Calculated electron affinity, ionisation energy and minimum direct gap of films with (0001) faces

For 10 films with (0001) faces, the electron affinity, ionisation energy and minimum direct gap were calculated with LAK, using VASP, and are collected in the table below. The geometry of each crystal was taken from a previous relaxation with PBE.

| crystal | crystal structure | film | electron affinity (eV) | ionisation energy (eV) | minimum direct gap (eV) |
|---|---|---|---|---|---|
| Lu2O3(0001) | – | 12 Å, O at the surface | 2.5 | 7.1 | 4.62 |
| SiO2(0001) | P3_221 | 5.5 Å | 4.6 | 8.7 | 4.10 |
| Mg2TiGeO6(0001) | – | 9 Å, Ge at the surface | 3.7 | 7.6 | 4.05 |
| Lu2SO2(0001) | – | 12 Å, S at the surface | 4.8 | 7.7 | 3.16 |
| MgTiO3(0001) | – | 9 Å, Ti at the surface | 1.9 | 4.6 | 2.83 |
| Si3N4(0001) | P6_3/m | 5.9 Å | 3.6 | 6.4 | 2.81 |
| Lu2SeO2(0001) | – | 12 Å, Se at the surface | 4.8 | 6.3 | 1.95 |
| Sn3N4(0001) | P6_3/m | 3.5 Å | 4.9 | 6.3 | 1.57 |
| Rh2S3(0001) | R-3c | 10.6 Å | 4.8 | 5.4 | 0.80 |
| Ge(0001) | P6_3/mmc | 13.3 Å, H-capped | 3.9 | 4.6 | 0.69 |

Of the crystals in the table, Lu2O3(0001) has the largest minimum direct gap (4.62 eV) and Ge(0001) has the smallest minimum direct gap (0.69 eV). The ionisation energy mostly follows the minimum direct gap: crystals with a larger minimum direct gap generally show a higher ionisation energy. An exception can be seen in MgTiO3(0001) and Sn3N4(0001). With a minimum direct gap of 2.83 eV against 1.57 eV, MgTiO3(0001) has the larger minimum direct gap, and still its ionisation energy is lower: 4.6 eV against 6.3 eV for Sn3N4(0001). Likewise, the tendency does not hold for Lu2O3(0001) and Lu2SO2(0001). Lu2O3(0001) has the larger minimum direct gap of the two (4.62 eV, while Lu2SO2(0001) has 3.16 eV), and yet its ionisation energy (7.1 eV) is lower than that of Lu2SO2(0001) (7.7 eV). Among the crystals, 6 contain oxygen. Their mean minimum direct gap is 3.45 eV, while the other crystals have a mean of 1.47 eV.